**Maximum atomic spin moment and gap between filled and empty levels of point defects in crystals that contain silicon**

Each row holds one of 10 point defects in crystals that contain silicon, with its maximum atomic spin moment and gap between filled and empty levels as calculated by PBE0@PBE in GPAW. We take the crystal structures from relaxations carried out with PBEsol.

| crystal | crystal structure | defect | max. spin moment of an atom (μB) | gap between filled and empty levels (eV) |
|---|---|---|---|---|
| Cs2SiAs2 | Ibam | As-on-Si antisite, cell of 30 atoms | 0.060 | 1.02 |
| SrSi6N8 | Imm2 | O-doped, cell of 30 atoms | 0.122 | 1.70 |
| SiO2 | P4_12_12 | B-doped, cell of 24 atoms | 0.143 | 1.70 |
| Si2P2S | Cmc2_1 | P vacancy, cell of 29 atoms | 0.177 | 1.41 |
| Si2N2O | Cmc2_1 | Sb-doped, cell of 30 atoms | 0.193 | 2.33 |
| Tl2SiF6 | Fm-3m | Pb-doped, cell of 36 atoms | 0.213 | 1.75 |
| SiGeO4 | P2_1 | F-doped, cell of 24 atoms | 0.219 | 2.77 |
| Si3N4 | P6_3/m | 3.12% C | 0.224 | 3.10 |
| SiGe5N8 | Pm | C-doped, cell of 28 atoms | 0.241 | 2.43 |
| SnSiO4 | C222_1 | 6.25% Cl | 0.251 | 2.19 |

The maximum atomic spin moment ranges from 0.060 μB for the As-on-Si antisite in Cs2SiAs2 to 0.251 μB for SnSiO4 with 6.25% Cl. A larger maximum atomic spin moment generally goes with a larger gap between filled and empty levels in this table. SnSiO4 with 6.25% Cl and F-doped SiGeO4 run against this tendency: SnSiO4 with 6.25% Cl has the larger maximum atomic spin moment (0.251 μB against 0.219 μB), yet its gap between filled and empty levels is smaller (2.19 eV against 2.77 eV).